Below are 11 crystals that contain tin with their elastic constant C11, minimum direct gap and elastic constant C12. Each value was computed in GPAW 26.7.0 at the r2SCAN level.

| crystal | C11 (GPa) | minimum direct gap (eV) | C12 (GPa) |
|---|---|---|---|
| Mg2Sn (antifluorite) | 89 | 2.041 | 25.34 |
| NaSnSb (P6_3mc) | 60 | 0.588 | 15.80 |
| SiSn (P-6m2) | 127 | 0.405 | 37.44 |
| KSnAs (P6_3mc) | 62 | 0.719 | 18.59 |
| KSnP (P6_3mc) | 71 | 1.240 | 20.90 |
| Cs2SnI6 (Fm-3m) | 15 | 0.448 | 7.90 |
| Si7Sn (P-43m) | 147 | 0.411 | 55.79 |
| KSnSb (P6_3mc) | 50 | 0.595 | 16.32 |
| Si2SnC3 (P6_3mc) | 394 | 2.856 | 98.31 |
| Ga2CdSnAs4 (I-42m) | 95 | 0.234 | 48.05 |
| SnS2 (I-42d) | 27 | 2.353 | 1.62 |

In most cases, where the elastic constant C11 is higher, the elastic constant C12 is higher. The trend fails for NaSnSb against KSnSb. Elastic constant C11: 60 GPa and 50 GPa. Elastic constant C12: 15.80 GPa and 16.32 GPa. The elastic constant C12 of NaSnSb is lower despite the higher elastic constant C11.

Of all entries, Si2SnC3 shows the highest elastic constant C11, 394 GPa. At the other end is Cs2SnI6, with 15 GPa. Only one element is swapped, moving down its group. The elastic constant C11 goes down step by step: KSnP 71 GPa, KSnAs 62 GPa, KSnSb 50 GPa.